Crystals of two elements compared by formation energy and volume per atom

LDA calculations in GPAW gave the formation energy and volume per atom listed here for 11 crystals of two elements.

| crystal | structure | formation energy (eV/atom) | volume per atom (Å³) |
|---|---|---|---|
| ZrSe2 | P4_2/nmc | -1.1283 | 22.656 |
| LiIn3 | Cu3Au type | -0.1911 | 21.306 |
| InAg | Fd-3m | 0.0973 | 19.376 |
| Al3Cd5 | F222 | 0.1006 | 18.754 |
| TaAs | I4_1md | -0.6261 | 16.715 |
| Ga4C | P-43m | 0.5388 | 15.459 |
| MoGe | WC type | -0.1399 | 15.199 |
| AlMo | WC type | -0.0755 | 14.877 |
| Pd3Ru | Cu3Au type | 0.1989 | 13.861 |
| VRh | P4/mmm | -0.3717 | 12.924 |
| NiSi2 | fluorite | -0.4582 | 12.809 |

The formation energy ranges from -1.1283 eV/atom for ZrSe2 to 0.5388 eV/atom for Ga4C. In this table, volume per atom and formation energy show no clear relation. The volume per atom hardly separates Ga4C (15.459 Å³) from MoGe (15.199 Å³), but the formation energy does: 0.5388 eV/atom against -0.1399 eV/atom.